Here we have 8 films that contain silicon, and for each of them the surface energy, work function and mean nearest-neighbour distance as calculated with r2SCAN+D3(BJ). The calculations were run in the unnamed code.

\begin{tabular}{lrrrrr}
\hline
crystal & crystal structure & film & surface energy (J/m²) & work function (eV) & mean nearest-neighbour distance (Å) \\
\hline
SrSi2(001) & P4\_132 & 8.2 Å & 1.1 & 3.61 & 2.594 \\
Zr2SiGe(100) & Pmn2\_1 & 11.5 Å & 2.0 & 3.48 & 2.596 \\
TiSi2(001) & Fddd & 10.6 Å & 2.4 & 3.70 & 2.510 \\
WSi2(0001) & P6\_422 & 11.1 Å & 2.5 & 4.20 & 2.490 \\
W2MoSi6(001) & C222 & 13.2 Å & 2.6 & 4.19 & 2.491 \\
MoSi2(11-20) & P6\_222 & 3.8 Å & 2.6 & 4.48 & 2.471 \\
VSi2(0001) & P6\_422 & 6.4 Å & 2.7 & 4.17 & 2.470 \\
ZrTiSi2(010) & Pmn2\_1 & 20.1 Å & 2.9 & 2.51 & 2.507 \\
\hline
\end{tabular}

On the whole, crystals with a larger mean nearest-neighbour distance have a smaller work function, though there are exceptions. SrSi2(001) does not fit this tendency: its mean nearest-neighbour distance is larger than that of ZrTiSi2(010) (2.594 Å against 2.507 Å), yet its work function is larger (3.61 eV against 2.51 eV). A close match in mean nearest-neighbour distance does not guarantee one in work function. TiSi2(001) and ZrTiSi2(010), at 2.510 Å and 2.507 Å, have work functions of 3.70 eV and 2.51 eV.